Films with (111) faces: maximum atomic spin moment and work function

The values of maximum atomic spin moment and work function in the table come from PBEsol calculations in VASP 6.6.1 on 10 films with (111) faces.

| crystal | crystal structure | film | max. spin moment of an atom (μB) | work function (eV) |
|---|---|---|---|---|
| GdPt3(111) | Cu3Au type | 9.4 Å | 6.797 | 4.3 |
| Fe(111) | – | 7 Å, Fe at the surface | 2.725 | 4.1 |
| Fe3Ni(111) | Cu3Au type | 6.1 Å | 2.612 | 5.1 |
| FeCo(111) | – | 8 Å, Fe at the surface | 2.342 | 5.2 |
| Fe2Co3(111) | – | 10 Å, Fe at the surface | 2.303 | 5.2 |
| Fe3Ge(111) | – | 8 Å, Fe at the surface | 2.295 | 4.8 |
| AlFe3(111) | Cu3Au type | 6.2 Å | 2.197 | 5.0 |
| Pr(111) | fcc | 5.2 Å | 2.057 | 3.4 |
| Co2Ni3(111) | – | 10 Å, Co at the surface | 1.741 | 5.2 |
| K2MoCl6(111) | Fm-3m | 22.5 Å | 1.608 | 5.1 |

The mean work function reaches 5.2 eV among the 3 crystals that contain cobalt and 4.5 eV among the rest. In this table, the maximum atomic spin moment and the work function show no clear relation.